Consider 10 crystals of space group Pmmm. For each of them, lattice parameter a and maximum atomic spin moment were calculated with LDA, using VASP 6.6.1, and the results are collected in the table.

\begin{tabular}{lrr}
\hline
crystal & a (Å) & max. spin moment of an atom (μB) \\
\hline
CoNi4Pt2Ru & 3.5339 & 1.5 \\
Fe2NiPt & 2.5881 & 2.5 \\
MnFeCo3Pd3 & 3.6120 & 2.9 \\
CoNiO2 & 2.9999 & 2.2 \\
MnFeNi4Pt2 & 3.5869 & 3.1 \\
MnFeCo3Pt3 & 3.6171 & 2.7 \\
MgCoO2 & 2.8500 & 2.2 \\
Mn2CoAuO4 & 2.9144 & 4.0 \\
Co4Ni3Cu & 3.4000 & 1.6 \\
MnFeCo3Ni3 & 3.3974 & 2.5 \\
\hline
\end{tabular}

Within this table, maximum atomic spin moment and lattice parameter a show no clear relation. If only the 5 crystals that contain manganese are taken, the mean maximum atomic spin moment is 3.0 μB. Without them it is 2.0 μB. Reading down the column, Mn2CoAuO4 has the largest maximum atomic spin moment, 4.0 μB, and CoNi4Pt2Ru the smallest, 1.5 μB.